Computed defect formation energy and outward shift of the neighbours of selected indium vacancies in crystals that contain nitrogen

13 indium vacancies in crystals that contain nitrogen are listed below with their defect formation energy and outward shift of the neighbours. All values were calculated with PET-OMat-S in UPET.

| crystal | crystal structure | defect | defect formation energy (eV) | mean outward shift of neighbours (Å) |
|---|---|---|---|---|
| Al3In3P2N4 | P3m1 | In vacancy (site 2 of 3), cell of 35 atoms | −0.514 | −0.407 |
| Ca4In2N | I4_1/amd | In vacancy, cell of 27 atoms | 1.734 | 0.017 |
| La3InN | Pm-3m | In vacancy, cell of 39 atoms | 2.829 | 0.034 |
| YSc2InN4 | I-4m2 | In vacancy, −0.75% biaxial strain in the (001) plane, cell of 39 atoms | 3.587 | 0.114 |
| YScInN3 | P3m1 | In vacancy, cell of 23 atoms | 4.596 | 0.113 |
| Y2ScInN4 | R3m | In vacancy, cell of 31 atoms | 4.699 | 0.112 |
| Al3InN4 | P3m1 | In vacancy, cell of 31 atoms | 4.967 | 0.130 |
| Ga3InN4 | P3m1 | In vacancy, cell of 31 atoms | 5.323 | 0.159 |
| AlGaInN3 | P3m1 | In vacancy (site 2 of 2), cell of 35 atoms | 5.463 | 0.084 |
| Al3In5N8 | Cm | In vacancy (site 3 of 5), cell of 31 atoms | 5.718 | 0.169 |
| Al2GaIn3N6 | P31m | In vacancy, cell of 35 atoms | 5.758 | 0.069 |
| GaInN2 | P3m1 | In vacancy (site 1 of 2), cell of 31 atoms | 5.820 | 0.142 |
| GaIn3N4 | P-43m | In vacancy, cell of 31 atoms | 5.841 | 0.201 |

The In vacancy in GaIn3N4 has the largest outward shift of the neighbours in the table (0.201 Å), and the In vacancy in Al3In3P2N4 has the smallest outward shift of the neighbours (−0.407 Å). In most cases, the defect formation energy is higher where the outward shift of the neighbours is larger. The In vacancy in YSc2InN4 has a larger outward shift of the neighbours than the In vacancy in Al2GaIn3N6 (0.114 Å against 0.069 Å). Its defect formation energy is nevertheless lower: 3.587 eV against 5.758 eV. Neutral defects only. The reference for exchanged atoms is the pure elements.